**Aluminium vacancies in crystals that contain phosphorus: calculated outward shift of the neighbours and maximum shift of a host atom**

We calculated the outward shift of the neighbours and maximum shift of a host atom of 7 aluminium vacancies in crystals that contain phosphorus with r2SCAN in the unnamed plane-wave code. The results are collected in the table.

| crystal | crystal structure | defect | mean outward shift of neighbours (Å) | max. shift of a host atom (Å) |
|---|---|---|---|---|
| AlGa3Sb2P2 | Cm | Al vacancy, cell of 31 atoms | -0.14 | 0.4 |
| Al2SbP | P3m1 | Al vacancy (next to 1 P and 3 Sb), cell of 35 atoms | -0.29 | 0.4 |
| AlGaSbP | R3m | Al vacancy, −2.25% biaxial strain in the (0001) plane, cell of 27 atoms | -0.35 | 0.4 |
| AlInP2 | P3m1 | Al vacancy (site 1 of 2), cell of 31 atoms | 0.07 | 0.1 |
| Al7As5P2 | R3m | Al vacancy (site 4 of 7), cell of 55 atoms | 0.01 | 0.1 |
| Al2GaAs2P | Cm | Al vacancy (next to 2 As and 2 P), cell of 35 atoms | -0.04 | 0.1 |
| AlP | zinc blende | Al vacancy, cell of 53 atoms | 0.02 | 0.0 |

Crystals with a larger maximum shift of a host atom mostly have a smaller outward shift of the neighbours. The tendency fails for the Al vacancy in AlInP2 and the Al vacancy in AlP. Although the Al vacancy in AlInP2 has the larger maximum shift of a host atom, 0.1 Å against 0.0 Å, its outward shift of the neighbours of 0.07 Å is larger than the 0.02 Å of the Al vacancy in AlP.